Density of states near the Fermi level and mean nearest-neighbour distance computed for films that contain copper

Below you will find 8 films that contain copper, each with its density of states near the Fermi level and mean nearest-neighbour distance as calculated in CP2K with PBE+D3.

<table>
<tr><th>crystal</th><th>crystal structure</th><th>film</th><th>DOS within 0.2 eV of the Fermi level (states/eV per atom)</th><th>mean nearest-neighbour distance (Å)</th></tr>
<tr><td>InCuAuSn(10-10)</td><td>–</td><td>8 Å, In at the surface</td><td>0.363</td><td>2.679</td></tr>
<tr><td>CuAuSn2(10-10)</td><td>–</td><td>8 Å, Sn at the surface</td><td>0.609</td><td>2.668</td></tr>
<tr><td>CuAuSnSb(10-10)</td><td>–</td><td>8 Å, Sb at the surface</td><td>0.445</td><td>2.653</td></tr>
<tr><td>CuBi(11-20)</td><td>NiAs type</td><td>8.7 Å</td><td>0.365</td><td>2.641</td></tr>
<tr><td>CuAgAuSn(10-10)</td><td>–</td><td>8 Å, Ag at the surface</td><td>0.361</td><td>2.620</td></tr>
<tr><td>Cu2SeBr(11-20)</td><td>R3m</td><td>3.9 Å</td><td>1.013</td><td>2.329</td></tr>
<tr><td>CuBiTeO(100)</td><td>P4/nmm</td><td>4.0 Å</td><td>0.141</td><td>2.304</td></tr>
<tr><td>MgCuO2(001)</td><td>–</td><td>8 Å, Cu at the surface</td><td>0.453</td><td>2.081</td></tr>
</table>

Of the crystals in the table, Cu2SeBr(11-20) has the highest density of states near the Fermi level (1.013 states/eV per atom) and CuBiTeO(100) the lowest density of states near the Fermi level (0.141 states/eV per atom). There is no clear pattern linking the mean nearest-neighbour distance to the density of states near the Fermi level in these data.